# Computed minimum optical phonon frequency and lattice parameter a for a set of crystals of space group P-6m2 that contain nitrogen

The following table reports the minimum optical phonon frequency and lattice parameter a of 7 crystals of space group P-6m2 that contain nitrogen. All values were computed at the MACE-MPA-0+D3(BJ) level with MACE.

```
crystal	min. optical phonon at Γ (cm⁻¹)	a (Å)
Y5GaN6	87.5	3.945
Sc5GaN6	118.5	3.662
Al2PN	-300.7	3.637
AlGaB2N4	-268.2	2.877
B2PN	-223.6	2.865
B4AsN3	-635.6	2.818
B6PN5	-573.9	2.651
```

In general, a larger lattice parameter a is accompanied by a higher minimum optical phonon frequency. An exception is Al2PN: its lattice parameter a (3.637 Å) is larger than that of B2PN (2.865 Å), yet its minimum optical phonon frequency (-300.7 cm⁻¹) is lower than that of B2PN (-223.6 cm⁻¹).

Negative entries in the table of phonon frequencies are to be read as imaginary frequencies, and their presence shows that the structure in question is not stable as given.